### Table of density and maximum atomic spin moment for crystals that contain erbium

Using PBEsol as implemented in VASP 6.6.1, the density and maximum atomic spin moment of 9 crystals that contain erbium were calculated. The results are shown below.

<table>
<tr><th>crystal</th><th>density (g/cm³)</th><th>max. spin moment of an atom (μB)</th></tr>
<tr><td>ErNbC2 (R-3m)</td><td>9.48</td><td>2.73</td></tr>
<tr><td>ErTaC2 (R-3m)</td><td>12.44</td><td>2.73</td></tr>
<tr><td>ErVC2 (R-3m)</td><td>9.01</td><td>2.71</td></tr>
<tr><td>ErYNi2Sb2 (P-4m2)</td><td>8.33</td><td>2.63</td></tr>
<tr><td>ErNiSb (half-Heusler)</td><td>9.43</td><td>2.63</td></tr>
<tr><td>ErTlTe2 (R-3m)</td><td>8.00</td><td>2.59</td></tr>
<tr><td>ErAuSn (half-Heusler)</td><td>10.86</td><td>2.56</td></tr>
<tr><td>ErMnCoSi2 (I-4m2)</td><td>7.67</td><td>2.55</td></tr>
<tr><td>ErAl3 (Cu3Au type)</td><td>5.61</td><td>2.51</td></tr>
</table>

The 3 crystals that contain carbon have a mean maximum atomic spin moment of 2.72 μB, and the others one of 2.58 μB. Taken as a whole, the table shows a tendency for the density to be higher in crystals whose maximum atomic spin moment is larger. ErVC2 goes against this trend. Its maximum atomic spin moment is larger than that of ErAuSn, 2.71 μB against 2.56 μB. Yet its density is lower, 9.01 g/cm³ against 10.86 g/cm³.